I ran r2SCAN calculations in the unnamed plane-wave code for 11 crystals of space group P6_3/mmc, and the table gives the Fermi velocity and mean nearest-neighbour distance that came out of them.

\begin{tabular}{lrr}
\hline
crystal & mean Fermi velocity (×10⁵ m/s) & mean nearest-neighbour distance (Å) \\
\hline
Cd & 11.20 & 3.00 \\
NiSi & 7.54 & 2.23 \\
GaSe & 7.29 & 2.66 \\
TaC & 6.32 & 2.13 \\
Ir & 5.97 & 2.72 \\
TiN & 5.00 & 2.02 \\
TaGe & 4.05 & 2.54 \\
Pt & 3.59 & 2.76 \\
Ni & 2.62 & 2.46 \\
Pd & 2.40 & 2.75 \\
HgSe & 1.96 & 2.62 \\
\hline
\end{tabular}

The highest Fermi velocity in the table belongs to Cd, at 11.20 ×10⁵ m/s, and the lowest to HgSe, at 1.96 ×10⁵ m/s. There is no clear tendency linking the Fermi velocities and the mean nearest-neighbour distances of these crystals.